Calculated values of effective electron mass and refractive index are given below for 8 crystals of space group Immm. All were obtained with PBEsol using VASP.

```
crystal    electron mass (mₑ)  long-wavelength refractive index
Sc2InN3                 0.405                              3.09
Ti3SiO8                 1.203                              2.64
TiSi3O8                 1.467                              2.14
HfSiSn2O8               0.297                              2.10
HfSiGe2O8               0.312                              2.09
Rb6Te2Se                0.297                              1.87
LiC                     0.567                              1.85
Na2LiF3                 0.618                              1.39
```

Within this set of crystals, the refractive index shows no evident dependence on the effective electron mass.